This memo covers 11 crystals of three elements. Their minimum direct gaps come from LAK calculations run in VASP 6.6.1 and are given in the table that follows. Keep in mind that the geometries come from an earlier relaxation with PBEsol. The mean atomic mass follows from the formula, so it does not depend on the method used.

| crystal | mean atomic mass (u) | minimum direct gap (eV) |
|---|---|---|
| AgAu2N (P4/mmm) | 129 | 1.0 |
| TlBiS2 (R-3m) | 119 | 0.9 |
| GaInSe2 (I222) | 86 | 0.4 |
| Y2In3N5 (R-3m) | 59 | 2.2 |
| YInN2 (Cmmm) | 58 | 1.8 |
| WMoO6 (P4cc) | 47 | 1.3 |
| HfSiO4 (P-4m2) | 45 | 3.3 |
| YAlS3 (R32) | 42 | 2.6 |
| KAgF4 (I4/mcm) | 37 | 2.4 |
| TiSiC2 (Cm) | 25 | 1.5 |
| Al3GaO6 (R3) | 25 | 6.1 |

The largest minimum direct gap in the table belongs to Al3GaO6, and the smallest minimum direct gap belongs to GaInSe2. Sorting by mean atomic mass and by minimum direct gap gives broadly opposite orders, since crystals with a higher mean atomic mass tend to have a smaller minimum direct gap. When HfSiO4 and TiSiC2 are compared, the tendency is reversed: HfSiO4 has the higher mean atomic mass, 45 u against 25 u, yet its minimum direct gap is larger, 3.3 eV against 1.5 eV. AgAu2N and GaInSe2 are a further exception. The mean atomic mass is higher for AgAu2N (129 u) than for GaInSe2 (86 u), but the minimum direct gap does not follow, since 1.0 eV for AgAu2N is larger than 0.4 eV for GaInSe2. For the 3 crystals that contain oxygen, the mean minimum direct gap comes to 3.6 eV. For all others it comes to 1.6 eV.